### Calculated elastic constant C11, bulk modulus and minimum optical phonon frequency of crystals that contain niobium

The following values of elastic constant C11, bulk modulus and minimum optical phonon frequency were obtained from SevenNet-l3i5 calculations in SevenNet 0.13.0 for 13 crystals that contain niobium.

| crystal | structure | C11 (GPa) | bulk modulus (GPa) | min. optical phonon at Γ (cm⁻¹) |
|---|---|---|---|---|
| Li2NbSbS6 | R-3 | 53.87 | 34.1 | -84.4 |
| Sr3MgNb2O9 | P-3m1 | 226.19 | 133.0 | -70.5 |
| Sr3Hf2NbO9 | P4/mmm | 332.74 | 166.0 | 19.1 |
| Nb2Al3C4 | P6_3/mmc | 369.40 | 213.1 | 51.2 |
| NbMnFe4 | P-6m2 | 215.85 | 127.4 | 55.5 |
| Ti2Ta3NbN6 | P-6m2 | 522.65 | 285.0 | 58.1 |
| Na2TaNbO6 | R3 | 198.20 | 109.0 | 71.4 |
| Sr3NbAlO7 | I4mm | 251.99 | 108.4 | 71.5 |
| TiNbCo6 | P-6m2 | 280.79 | 212.3 | 80.0 |
| ZrTaNb2N4 | P3m1 | 516.06 | 314.9 | 92.5 |
| Ti2NbP2C | P3m1 | 238.17 | 162.5 | 102.7 |
| Ba2TiNbO6 | Fm-3m | 259.94 | 153.4 | 109.0 |
| Li2NbPO6 | R3 | 229.77 | 84.0 | 166.6 |

Of all crystals listed, ZrTaNb2N4 has the highest bulk modulus (314.9 GPa), while Li2NbSbS6 has the lowest (34.1 GPa). As a general tendency, the elastic constant C11 is higher where the bulk modulus is higher. The tendency does not hold for every pair. For Sr3MgNb2O9, the bulk modulus is higher than for Sr3NbAlO7 (133.0 GPa and 108.4 GPa), but the elastic constant C11 is lower (226.19 GPa and 251.99 GPa). Similarly, NbMnFe4 and Li2NbPO6 do not conform. The bulk modulus of NbMnFe4, 127.4 GPa, is higher than the 84.0 GPa of Li2NbPO6. Even so, the elastic constant C11 of NbMnFe4 (215.85 GPa) is lower than that of Li2NbPO6 (229.77 GPa). For the 3 crystals that contain tantalum, the bulk modulus averages 236.3 GPa. The other crystals average 139.4 GPa. Where the table gives a negative phonon frequency, the frequency is in fact imaginary. This means the structure cannot be regarded as stable in this form.